**The band gap, density and mean nearest-neighbour distance of crystals that contain germanium**

Calculations with MS2 in GPAW give the band gap, density and mean nearest-neighbour distance of the 8 crystals that contain germanium listed in the table below. The mean atomic mass in the table is not a result of the calculations. It follows directly from the formula.

| crystal | structure | band gap (eV) | density (g/cm³) | mean atomic mass (u) | mean nearest-neighbour distance (Å) |
|---|---|---|---|---|---|
| Ni3IrSi2Ge2 | Pm | 0.0 | 9.045 | 71.2 | 2.330 |
| Ge3N4 | Fd-3m | 2.4 | 6.513 | 39.1 | 1.929 |
| GeAs | rock salt | 0.0 | 6.465 | 73.8 | 2.666 |
| SrGeO3 | cubic perovskite | 0.3 | 6.214 | 41.6 | 2.067 |
| SiGe2SnO8 | P-1 | 2.2 | 6.019 | 35.0 | 1.847 |
| SiGe | NiAs type | 0.0 | 4.770 | 50.4 | 2.598 |
| Si3Ge4Sn | Amm2 | 0.4 | 4.457 | 61.7 | 2.427 |
| MgGeAs2 | I-42d | 1.3 | 4.153 | 61.7 | 2.482 |

On the whole, the band gap is smaller where the mean atomic mass is higher. This is a tendency, not a strict law. MgGeAs2 is an exception: its mean atomic mass is higher than that of SrGeO3 (61.7 u against 41.6 u), yet its band gap is larger, 1.3 eV against 0.3 eV.